Lattice parameter a and formation energy for a set of crystals of space group P3m1 that contain carbon

For this exercise we computed the lattice parameter a and formation energy of 13 crystals of space group P3m1 that contain carbon with r2SCAN, using VASP, and collected the results in the following table.

```
crystal      a (Å)  formation energy (eV/atom)
ZrTa5CN5     3.006                       -1.22
Ti3Mo3C2N4   2.928                       -0.91
Ti3Nb3Al2C4  3.110                       -0.81
Ta2NbVC2N2   2.957                       -0.80
Ta3Nb3C4     3.162                       -0.47
ZrSi3C4      3.183                       -0.22
Zr2NbSiC4    3.410                       -0.18
HfNb3Si2C6   3.306                       -0.14
Si5SnC6      3.159                       -0.07
TiMoSiC3     3.180                        0.02
Ru2Mo2As3C   3.125                        0.12
Nb2Ge3Pb4C3  3.467                        0.66
Ge5C3        3.518                        1.10
```

Crystals with a larger lattice parameter a tend to have a higher formation energy as well. Not every pair follows the trend. Compare ZrSi3C4 and Ru2Mo2As3C: the lattice parameter a is 3.183 Å for ZrSi3C4 and 3.125 Å for Ru2Mo2As3C, while the formation energy is -0.22 eV/atom and 0.12 eV/atom, so here the formation energy is lower for the crystal whose lattice parameter a is larger. You will find one more exception when you look at Zr2NbSiC4 and TiMoSiC3: the lattice parameter a of Zr2NbSiC4 is larger, 3.410 Å against 3.180 Å, while its formation energy is still lower, -0.18 eV/atom compared with 0.02 eV/atom. The lattice parameter a ranges from 2.928 Å for Ti3Mo3C2N4 up to 3.518 Å for Ge5C3. With lattice parameters a of 3.110 Å and 3.125 Å, Ti3Nb3Al2C4 and Ru2Mo2As3C are practically alike in this respect, but their formation energies of -0.81 eV/atom and 0.12 eV/atom are clearly apart.